Point defects in crystals that contain nickel: calculated outward shift of the neighbours and maximum shift of a host atom

The values below are outward shift of the neighbours and maximum shift of a host atom of 6 point defects in crystals that contain nickel, computed with CHGNet 0.3.0 as implemented in the chgnet package.

| crystal | crystal structure | defect | mean outward shift of neighbours (Å) | max. shift of a host atom (Å) |
|---|---|---|---|---|
| Ti2MnNiO6 | R3 | Mn vacancy, cell of 39 atoms | 0.1 | 0.148 |
| Mn3Ni2Si | Fd-3m | Si-on-Ni antisite, cell of 24 atoms | 0.0 | 0.085 |
| NiCu | R-3m | Ni vacancy, cell of 31 atoms | 0.0 | 0.025 |
| NiWO4 | P2/c | Ni vacancy, cell of 23 atoms | 0.1 | 0.118 |
| KNiF3 | cubic perovskite | Ni vacancy, cell of 39 atoms | 0.2 | 0.214 |
| MnNiF4 | Cmmm | F vacancy (next to 1 Mn and 2 Ni), cell of 23 atoms | 0.2 | 0.258 |

Where the maximum shift of a host atom is larger, the outward shift of the neighbours is usually larger too. The largest maximum shift of a host atom in the table belongs to the F vacancy in MnNiF4 (0.258 Å), the smallest to the Ni vacancy in NiCu (0.025 Å).